## Formation energy and net spin moment per atom for crystals of three elements

For 9 crystals of three elements, I calculated the formation energy and net spin moment per atom with PBEsol, using VASP. The values are collected below. Note that the mean atomic mass column comes from the chemical formula, not from the calculations.

```json
[
  {"crystal": "Li2MnF6", "structure": "Cmmm", "mean atomic mass (u)": 20, "formation energy (eV/atom)": -2.5854, "net moment per atom (μB)": 0.33},
  {"crystal": "Ti4Cr3N7", "structure": "C2/m", "mean atomic mass (u)": 32, "formation energy (eV/atom)": -1.3650, "net moment per atom (μB)": 0.41},
  {"crystal": "LaCeH6", "structure": "R-3m", "mean atomic mass (u)": 36, "formation energy (eV/atom)": -0.5779, "net moment per atom (μB)": 0.13},
  {"crystal": "EuRu4Sb12", "structure": "Im-3", "mean atomic mass (u)": 119, "formation energy (eV/atom)": -0.3361, "net moment per atom (μB)": 0.38},
  {"crystal": "Zr2VC", "structure": "P6_3/mmc", "mean atomic mass (u)": 61, "formation energy (eV/atom)": -0.1987, "net moment per atom (μB)": 0.28},
  {"crystal": "Na2MnN2", "structure": "P-3m1", "mean atomic mass (u)": 26, "formation energy (eV/atom)": -0.1086, "net moment per atom (μB)": 0.48},
  {"crystal": "Fe2RuSn3", "structure": "Imma", "mean atomic mass (u)": 95, "formation energy (eV/atom)": -0.0853, "net moment per atom (μB)": 0.65},
  {"crystal": "Fe6Co5Pt", "structure": "Pmmm", "mean atomic mass (u)": 69, "formation energy (eV/atom)": -0.0191, "net moment per atom (μB)": 2.15},
  {"crystal": "NiCu2Ru", "structure": "I4/mmm", "mean atomic mass (u)": 72, "formation energy (eV/atom)": 0.2890, "net moment per atom (μB)": 0.45}
]
```

There is a general tendency for the formation energy to be higher in crystals whose net spin moment per atom is larger, with some departures. This does not hold for Ti4Cr3N7 and Zr2VC. Although the net spin moment per atom of Ti4Cr3N7 is larger (0.41 μB compared with 0.28 μB), its formation energy is lower (-1.3650 eV/atom compared with -0.1987 eV/atom). The formation energy ranges from -2.5854 eV/atom for Li2MnF6 to 0.2890 eV/atom for NiCu2Ru.